Films with (11-20) faces that contain carbon and their ionisation energy, electron affinity and band gap

The following table gathers calculated ionisation energy, electron affinity and band gap for 9 films with (11-20) faces that contain carbon. The calculations were performed in SIESTA at the PBE level. The geometries used here are those obtained from an earlier relaxation with PBEsol.

```
crystal,crystal structure,film,ionisation energy (eV),electron affinity (eV),band gap (eV)
SiC(11-20),wurtzite,"12.3 Å, H-capped",5.00,2.3,2.675
ZrSiC2(11-20),R3m,6.6 Å,3.26,2.5,0.727
TiSiC2(11-20),R3m,7.9 Å,3.94,3.3,0.669
CdSiTeC(11-20),P3m1,3.9 Å,5.05,3.5,1.519
TaSiC2(11-20),R3m,6.4 Å,4.00,3.8,0.173
GeSn2C(11-20),R3m,5.9 Å,4.21,4.0,0.198
Si3GeSnC3(11-20),R3m,6.7 Å,4.43,4.2,0.230
Al4C3(11-20),R-3m,5.0 Å,4.52,4.3,0.224
Si3C(11-20),P3m1,6.7 Å,4.59,4.4,0.152
```

A larger band gap tends to go with a smaller electron affinity in this table. Compare Si3GeSnC3(11-20) with TaSiC2(11-20). With 0.230 eV against 0.173 eV, Si3GeSnC3(11-20) has a larger band gap, yet its electron affinity of 4.2 eV is larger than the 3.8 eV of TaSiC2(11-20). At 4.4 eV, the electron affinity of Si3C(11-20) is the largest in the table, whereas that of SiC(11-20), at 2.3 eV, is the smallest.